# Numerical results for phosphorus-doped crystals: change in volume per atom, distance to the site's neighbours and maximum gap near the Fermi level

For 10 phosphorus-doped crystals, the change in volume per atom, distance to the site's neighbours and maximum gap near the Fermi level were calculated with GFN1-xTB, using tblite, and are listed below.

```
crystal  crystal structure                                                               defect  change in volume (%)  mean distance to neighbours (Å)  max. gap near the Fermi level (eV)
Si5SnC6               P3m1                                            P-doped, cell of 48 atoms                  2.15                           2.2299                                1.01
SiGe                  Imm2   P-doped, +1.2% biaxial strain in the (110) plane, cell of 32 atoms                 −0.83                           2.3877                                0.25
GeC7                 P-43m                                            P-doped, cell of 64 atoms                 −0.43                           1.7374                                4.21
WMoSe3S               P3m1    P-doped, −2% biaxial strain in the (0001) plane, cell of 24 atoms                 −1.89                           2.4598                                0.67
C                  diamond                                            P-doped, cell of 54 atoms                  3.33                           1.7139                                5.88
W4SeS7                P3m1                                            P-doped, cell of 48 atoms                 −0.80                           2.4615                                1.05
BN                wurtzite                                            P-doped, cell of 36 atoms                  5.35                           1.8020                                7.61
WSeS                 P-6m2                                            P-doped, cell of 24 atoms                 −1.80                           2.4630                                0.73
MoS2              P6_3/mmc  P-doped, +1.5% biaxial strain in the (0001) plane, cell of 24 atoms                 −1.24                           2.5369                                0.99
Si4SnC5               P3m1                                            P-doped, cell of 30 atoms                  4.52                           2.2028                                1.52
```

Ordering the crystals by distance to the site's neighbours shows that the change in volume per atom is generally smaller where the distance to the site's neighbours is larger. Compared with P-doped C, P-doped BN has a larger distance to the site's neighbours (1.8020 Å against 1.7139 Å) but a change in volume per atom that is larger (5.35 % against 3.33 %). This pair runs against the tendency. P-doped MoS2 and P-doped WMoSe3S form another exception. Of the two, P-doped MoS2 has the larger distance to the site's neighbours, 2.5369 Å against 2.4598 Å, but its change in volume per atom of −1.24 % is larger than the −1.89 % of P-doped WMoSe3S. The 4 crystals that contain sulfur have a mean distance to the site's neighbours of 2.4803 Å, the others a mean of 2.0123 Å.